**Crystals that contain oxygen: elastic constant C11 and elastic constant C13**

Here we list elastic constant C11 and elastic constant C13 for 12 crystals that contain oxygen. The calculations used MACE-MPA-0 and were run in MACE. The column for mean atomic mass is taken from the formula. No calculation was needed for it.

```
crystal	C11 (GPa)	C13 (GPa)	mean atomic mass (u)
RbK2Cr2AgO8 (P-3m1)	39	18.79	36.0
Na3TaH6O7 (R3)	57	20.37	21.6
Si2Bi2O (I4/mmm)	49	26.74	98.0
CaHgSeO (P3m1)	74	37.14	83.9
Ba2HgB2O6 (R-3m)	114	47.79	53.9
NiPbBi2O6 (R3)	181	56.76	78.0
ZrO2 (P4_2/nmc)	310	64.03	41.1
GeCO4 (P4/nbm)	120	69.50	24.8
Sr3Zr2SnO9 (P4/mmm)	296	74.12	47.2
ScAlIn2O6 (P4/mmm)	214	75.55	39.8
MgCd2SnO4 (P3m1)	96	75.75	54.0
La4Zr2SiO12 (R-3)	268	109.41	50.4
```

Among these crystals, the elastic constant C13 of La4Zr2SiO12 is highest, at 109.41 GPa. The elastic constant C13 of RbK2Cr2AgO8 is lowest, at 18.79 GPa. Sorting by elastic constant C13 roughly sorts by elastic constant C11 too. Crystals with a higher elastic constant C13 mostly have a higher elastic constant C11. One exception is MgCd2SnO4. It has a higher elastic constant C13 than ZrO2 (75.75 GPa against 64.03 GPa), but its elastic constant C11 is lower (96 GPa against 310 GPa).